Results for crystals of space group P4/mmm that contain zinc: band gaps

Calculated values of band gaps follow for 10 crystals of space group P4/mmm that contain zinc. Method: LDA. Program: CP2K. Crystal structures were relaxed with PBEsol before these calculations. The mean atomic mass comes from the formula, not from the calculations.

```
crystal,band gap (eV),mean atomic mass (u)
LaMnZn2,0.00,81.2
Na2CaZnF6,3.77,26.5
ZnNiCu2,0.00,62.8
MgZnO2,1.46,30.4
Ca3ZnO4,2.38,31.2
Rb2CaZnF6,4.53,39.0
Zn4Se3S,0.00,66.3
Mn2ZnAl,0.00,50.6
ZnFe2Co4Si,0.00,55.1
K2CaZnF6,4.46,29.8
```

In the series Na2CaZnF6 3.77 eV, K2CaZnF6 4.46 eV, Rb2CaZnF6 4.53 eV, one element moves down a group and the band gap rises at each step. As a rule, though with exceptions, a crystal with a higher mean atomic mass here has a smaller band gap. One exception: Rb2CaZnF6 has a higher mean atomic mass than Na2CaZnF6, 39.0 u against 26.5 u, but a larger band gap, 4.53 eV against 3.77 eV. Among the crystals, the 3 that contain fluorine average 4.25 eV in band gap. The others average 0.55 eV.

As a rule, LDA underestimates band gaps relative to measurement.